We look at 18 crystals of three elements in this table. The electronic permittivity and minimum direct gap were calculated with r2SCAN, using the unnamed code. The geometry of each crystal was relaxed earlier, using PBEsol. The mean atomic mass is not a calculated result. It follows from the formula.

| crystal | structure | mean atomic mass (u) | electronic relative permittivity | minimum direct gap (eV) |
|---|---|---|---|---|
| HfSiC2 | P6_3mc | 57.65 | 11.05 | 1.328 |
| Ti2Si3C5 | P3m1 | 24.00 | 10.33 | 1.454 |
| AgGaS2 | I-42d | 60.43 | 6.44 | 1.508 |
| YGaN2 | P3m1 | 46.66 | 6.56 | 1.529 |
| Sc3GaN4 | C2/m | 32.58 | 8.71 | 1.706 |
| Ga6PN5 | P31m | 43.28 | 6.39 | 1.771 |
| ScInN2 | C2/m | 46.95 | 8.36 | 1.881 |
| Ca2VN3 | C2/c | 28.85 | 6.36 | 2.130 |
| AlBiS3 | R3c | 66.43 | 9.25 | 2.160 |
| MgZnO2 | P-4m2 | 30.42 | 3.45 | 2.509 |
| Ca2NCl | R-3m | 32.40 | 4.31 | 2.669 |
| TiSn3O8 | I-42m | 44.33 | 5.13 | 2.678 |
| AlInO3 | P6_3/mmc | 37.96 | 3.64 | 3.305 |
| Si3Ge3N8 | Pm | 29.59 | 4.38 | 3.885 |
| Hf3TiO8 | I-42m | 59.28 | 5.04 | 3.975 |
| Pb2ClF3 | R3m | 84.47 | 3.42 | 4.468 |
| CsAs4F13 | I-4 | 37.75 | 2.28 | 6.032 |
| Ca2ClF3 | R3m | 28.77 | 2.40 | 6.713 |

Crystals with a larger minimum direct gap tend to have a lower electronic permittivity. Take AlBiS3 and AgGaS2. The minimum direct gap of AlBiS3 is larger, 2.160 eV against 1.508 eV. But its electronic permittivity is higher, 9.25 against 6.44. The electronic permittivity spans a range from 2.28 for CsAs4F13 to 11.05 for HfSiC2.